The table below gives volume per atom, formation energy and density for 14 crystals of four elements, calculated with WC using SIESTA 5.4.2. The column with the mean atomic mass was not calculated. It is simply worked out from the chemical formula.

```
crystal,structure,volume per atom (Å³),formation energy (eV/atom),mean atomic mass (u),density (g/cm³)
InNi2AuSb,P3m1,16.97,-0.11,110.19,10.783
TaNbGeSe,P1,17.57,-0.44,106.36,10.053
HfNb2MoN4,P2/m,10.77,-1.34,64.53,9.955
MnFeCo3Pd3,R-3m,12.69,0.05,75.86,9.925
TaNb3Ge2Se2,C2,17.61,-0.48,95.36,8.990
Hf2VWO8,Cmmm,11.69,-2.97,59.98,8.517
TaNbAg2O6,R-3,12.02,-2.05,58.56,8.087
Ba2LaTaO6,C2/m,15.97,-3.28,69.05,7.178
HfTi3Si2Ge2,Pmm2,15.82,-0.53,65.44,6.867
CdHgTeSe,R3m,32.15,-0.32,129.89,6.710
Sr2HfTiO6,Amm2,12.96,-3.49,49.76,6.376
GeBiSbSe4,I-4m2,26.86,-0.21,102.75,6.352
Zn5CdTe3Se3,P3m1,26.85,-0.39,88.25,5.457
ZrTi2NbSi4,Pmmm,15.52,-0.54,49.03,5.245
```

As a rule, the mean atomic mass is higher where the volume per atom is larger. This is a tendency, not a strict law. ZrTi2NbSi4 and HfNb2MoN4 are an example where the tendency fails: the volume per atom of ZrTi2NbSi4 is larger (15.52 Å³ against 10.77 Å³), and still its mean atomic mass, 49.03 u, is lower than the 64.53 u found for HfNb2MoN4. Compare Zn5CdTe3Se3 with InNi2AuSb as well: Zn5CdTe3Se3 has the larger volume per atom of the two, 26.85 Å³ against 16.97 Å³, and still its mean atomic mass, 88.25 u, is lower than the 110.19 u found for InNi2AuSb.